**Calculated Fermi velocity, maximum atomic spin moment and degree of spin polarisation near the Fermi level of crystals of two elements**

Below, the Fermi velocity, maximum atomic spin moment and degree of spin polarisation near the Fermi level are listed for 14 crystals of two elements. These values were obtained from calculations with PBE in FLEUR MaX-R8.1. Before these calculations, the structures were relaxed with LDA. Unlike the other columns, the mean atomic mass follows from the formula and not from the calculations.

| crystal | mean Fermi velocity (×10⁵ m/s) | max. spin moment of an atom (μB) | degree of spin polarisation (%) | mean atomic mass (u) |
|---|---|---|---|---|
| VO2 (fluorite) | 1.497 | 1.013 | 100.0 | 27.65 |
| SmTe (NiAs type) | 0.297 | 5.747 | 99.1 | 138.98 |
| Ni3Pd (Pmm2) | 1.802 | 0.735 | 82.1 | 70.62 |
| FeNi (CsCl type) | 2.669 | 2.658 | 78.7 | 57.27 |
| NiPd (R-3m) | 3.046 | 0.822 | 75.5 | 82.56 |
| MnRh (CsCl type) | 4.418 | 3.341 | 74.4 | 78.92 |
| Co3Pd (Pmm2) | 3.244 | 1.790 | 63.3 | 70.80 |
| CoPt (R-3m) | 4.127 | 1.869 | 62.8 | 127.01 |
| NiPt (R-3m) | 3.402 | 0.758 | 60.6 | 126.89 |
| Co2Pd (CdI2 type) | 3.968 | 1.794 | 58.8 | 74.76 |
| MnFe (CsCl type) | 3.228 | 1.584 | 56.9 | 55.39 |
| MnW3 (R-3m) | 4.711 | 1.461 | 36.2 | 151.61 |
| FeW3 (R-3m) | 4.686 | 2.145 | 28.9 | 151.84 |
| CoRu3 (Cmmm) | 3.779 | 1.701 | 7.8 | 90.54 |

Where the Fermi velocity is higher, the degree of spin polarisation near the Fermi level is mostly lower. An exception is seen with MnRh and MnFe: MnRh has the higher Fermi velocity (4.418 ×10⁵ m/s against 3.228 ×10⁵ m/s), yet its degree of spin polarisation near the Fermi level (74.4 %) is higher than that of MnFe (56.9 %). The degree of spin polarisation near the Fermi level is highest for VO2 (100.0 %) and lowest for CoRu3 (7.8 %).